The table lists the effective electron mass and net spin moment per atom of 6 crystals that contain oxygen, calculated with r2SCAN in the unnamed code.

\begin{tabular}{lrrr}
\hline
crystal & structure & electron mass (mₑ) & net moment per atom (μB) \\
\hline
SrCoGe2O6 & C2/c & 0.5 & 0.3 \\
BaCaGaRuO6 & F-43m & 1.2 & 0.3 \\
Gd3GaO6 & R3 & 0.4 & 2.1 \\
ZrHfNbVO8 & I-4 & 1.4 & 0.2 \\
Sr3VO4 & Pm-3m & 1.6 & 0.0 \\
Mg4VO5 & I4/m & 0.4 & 0.3 \\
\hline
\end{tabular}

A larger effective electron mass is, for most entries, accompanied by a smaller net spin moment per atom.